### Table of gap between filled and empty levels and maximum shift of a host atom: point defects in crystals that contain zinc

The table lists the gap between filled and empty levels and maximum shift of a host atom of 13 point defects in crystals that contain zinc, calculated with PBE in VASP 6.6.1.

```
crystal	crystal structure	defect	gap between filled and empty levels (eV)	max. shift of a host atom (Å)
MgZn2SeS2	P3m1	Mg interstitial, +1.5% biaxial strain in the (0001) plane, cell of 25 atoms	0.13	2.504
HfZnO3	R3c	O interstitial, cell of 41 atoms	3.53	1.060
Zn3Se2S	P3m1	S vacancy, cell of 23 atoms	1.13	0.711
ZnCdTeSe	P3m1	Se vacancy, cell of 35 atoms	1.04	0.692
ZnS	R3m	O interstitial, cell of 25 atoms	1.94	0.445
ZnCdO2	P3m1	O vacancy (next to 3 Cd and 1 Zn), cell of 35 atoms	0.91	0.324
Zn2Al3InO8	Cm	O vacancy (site 8 of 8), cell of 27 atoms	1.83	0.289
Mg3Zn2CdO6	Pm	Cd-on-Mg antisite (site 1 of 3), cell of 24 atoms	1.03	0.228
Zn2Ni3O8	P6_3mc	Zn interstitial, cell of 27 atoms	0.00	0.159
Mg2Zn3CdO6	Cm	O vacancy (site 6 of 6), cell of 23 atoms	0.74	0.139
Mg6ZnCdO8	P4/mmm	Cd-on-Mg antisite (site 1 of 3), cell of 32 atoms	1.14	0.137
MgZn3O4	Pm-3m	O vacancy (next to 2 Mg and 4 Zn), cell of 31 atoms	1.35	0.131
Zn3Cd2S5	R3m	Zn interstitial, cell of 31 atoms	0.75	0.119
```

The maximum shift of a host atom ranges from 0.119 Å for the Zn interstitial in Zn3Cd2S5 to 2.504 Å for the Mg interstitial in MgZn2SeS2. In this table, gap between filled and empty levels and maximum shift of a host atom show no clear relation. For the 3 crystals that contain selenium, the maximum shift of a host atom averages 1.302 Å. For the others it averages 0.303 Å.